**A comparison of distance to the site's neighbours and change in volume per atom across point defects in crystals that contain palladium**

Calculations with PET-MAD-S 1.6 in UPET provide the distance to the site's neighbours and change in volume per atom of 9 point defects in crystals that contain palladium, which are set out in the table below.

```
crystal      crystal structure                                                                defect  mean distance to neighbours (Å)  change in volume (%)
PdPtSi2                 Pmc2_1                                                              6.25% Ge                           2.6425                 0.605
PdPt3Si2Ge2                 Pm                                                                25% As                           2.6140                 1.699
LaYZn5Pd5                 P3m1                                            Al-doped, cell of 36 atoms                           2.6741                 0.306
Ca2Pd3Ge                  R-3m                                                              12.5% Zr                           3.1557                -1.204
AuPd                      R-3m  Cd-doped, +0.8% biaxial strain in the (0001) plane, cell of 32 atoms                           2.8316                -0.054
Ti2ZnPd                   P4mm                                            Cu-doped, cell of 32 atoms                           2.8642                -0.403
PdPtTeS                   Pmm2                                                                25% Bi                           2.8170                 5.347
Pd6SiGe2                   P-6                                            As-doped, cell of 27 atoms                           2.5421                 0.181
Li4In2CdPd                 R3m                                            Au-doped, cell of 32 atoms                           2.9956                -1.300
```

Broadly speaking, the distance to the site's neighbours falls as the change in volume per atom rises in this set, so that crystals with a larger change in volume per atom mostly show a smaller distance to the site's neighbours. An exception can be seen in PdPtTeS with 25% Bi compared with As-doped Pd6SiGe2, since PdPtTeS with 25% Bi has a larger change in volume per atom (5.347 % as opposed to 0.181 %) but a larger distance to the site's neighbours (2.8170 Å as opposed to 2.5421 Å). Of all the crystals listed, PdPtTeS with 25% Bi shows the largest change in volume per atom (5.347 %), while the smallest change in volume per atom belongs to Au-doped Li4In2CdPd (-1.300 %). Averaging the change in volume per atom separately gives 2.550 % for the 3 crystals that contain platinum and -0.412 % for the rest of the table.